This table contains 13 films with (0001) faces. For each, the density of states near the Fermi level and surface energy were calculated with r2SCAN in VASP 6.6.1.

| crystal | crystal structure | film | DOS within 0.2 eV of the Fermi level (states/eV per atom) | surface energy (J/m²) |
|---|---|---|---|---|
| Ti4Al3(0001) | P6_3/m | 6.7 Å | 1.09 | 1.90 |
| Ru(0001) | hcp | 12.9 Å | 0.96 | 2.78 |
| WMo2(0001) | CdI2 type | 13.6 Å | 0.79 | 3.33 |
| Pt4B(0001) | R-3m | 21.0 Å | 0.67 | 1.34 |
| Al4CoIr2(0001) | R-3m | 19.9 Å | 0.50 | 1.63 |
| BaPb3(0001) | R-3m | 14.3 Å | 0.48 | 0.37 |
| Ga(0001) | R-3m | 12.3 Å | 0.43 | 0.91 |
| TiNi3(0001) | P6_3/mmc | 18.5 Å | 0.43 | 2.34 |
| Al(0001) | P6_3/mmc | 16.5 Å | 0.40 | 0.95 |
| In(0001) | hcp | 10.5 Å | 0.33 | 0.33 |
| Cu(0001) | hcp | 4.1 Å | 0.32 | 1.49 |
| Ag(0001) | R-3m | 7.1 Å | 0.28 | 0.88 |
| AgAu2(0001) | CdI2 type | 21.1 Å | 0.27 | 0.74 |

- Crystals with a higher surface energy tend to have a higher density of states near the Fermi level.
- The tendency does not hold for Cu(0001) compared with BaPb3(0001). Although the surface energy of Cu(0001) is higher, at 1.49 J/m² against 0.37 J/m², its density of states near the Fermi level of 0.32 states/eV per atom is lower than the 0.48 states/eV per atom of BaPb3(0001).
- The density of states near the Fermi level is highest for Ti4Al3(0001), at 1.09 states/eV per atom, and lowest for AgAu2(0001), at 0.27 states/eV per atom.